Band gap and effective electron mass of crystals of space group C222

The table lists the band gap and effective electron mass of 10 crystals of space group C222, calculated with r2SCAN in VASP 6.6.1. All structures used here had been relaxed beforehand with PBEsol. The mean atomic mass followed from the formula and was not part of the calculated results.

| crystal | band gap (eV) | electron mass (mₑ) | mean atomic mass (u) |
|---|---|---|---|
| AlIn2As3 | 0.89 | 0.1 | 80.2 |
| In6AsP5 | 0.95 | 0.1 | 76.6 |
| WSi2O6 | 0.96 | 1.4 | 37.3 |
| Mn2TeSe | 1.54 | 0.8 | 79.1 |
| ZrTi3O8 | 2.66 | 0.7 | 30.2 |
| Zr2HfTiO8 | 3.48 | 0.9 | 44.7 |
| ZrHfGe2O8 | 3.69 | 0.6 | 45.2 |
| Ti4GeSnO12 | 4.08 | 2.2 | 31.9 |
| Si2CO6 | 6.63 | 0.5 | 18.2 |
| SiC2O6 | 7.33 | 0.6 | 16.5 |

SiC2O6 had the largest band gap in the table (7.33 eV), and AlIn2As3 had the smallest band gap (0.89 eV). Crystals with a larger band gap mostly had a lower mean atomic mass. Against this tendency, the mean atomic mass of ZrHfGe2O8 (45.2 u) was higher than that of WSi2O6 (37.3 u), even though its band gap was larger (3.69 eV against 0.96 eV).